# Table of crystals that contain silicon with their computed volume per atom, shear modulus and longitudinal speed of sound

What you see in the table are the volume per atom, shear modulus and longitudinal speed of sound of 12 crystals that contain silicon, calculated with PET-OMAD-S using UPET. These results say nothing about whether every crystal here can be made. Some are known only on paper.

```
crystal	structure	volume per atom (Å³)	shear modulus (GPa)	longitudinal speed of sound (km/s)
Si4GeCN8	R3m	8.51	138.8	9.589
Si8Ge2SnC	C2	19.36	48.5	6.579
BaSi2	P6/mmm	24.41	16.4	4.042
Si7Ge3C4	Cm	14.02	78.8	7.791
ZrBeSi	P6_3/mmc	14.24	117.4	7.605
Hf3Si5C8	P-4	12.23	65.1	6.412
Si7Ge3	Imm2	20.71	47.3	6.586
Si2SnN4	P2_1/m	12.35	62.3	7.813
Si4Ge4SnC	R3m	20.09	35.9	5.337
Sc2Si2O7	C2/m	11.48	69.8	8.705
ZrIrSi3	I4mm	15.81	42.1	5.277
Si2C	Cm	13.28	86.9	9.542
```

In general, a higher shear modulus comes with a higher longitudinal speed of sound in this table, with some exceptions. Not every pair fits. For ZrBeSi the shear modulus is 117.4 GPa and for Sc2Si2O7 it is 69.8 GPa, so ZrBeSi is ahead there. Its longitudinal speed of sound, however, is lower: 7.605 km/s for ZrBeSi, 8.705 km/s for Sc2Si2O7. If you scan the longitudinal speed of sound column, the top value belongs to Si4GeCN8 with 9.589 km/s and the bottom value to BaSi2 with 4.042 km/s.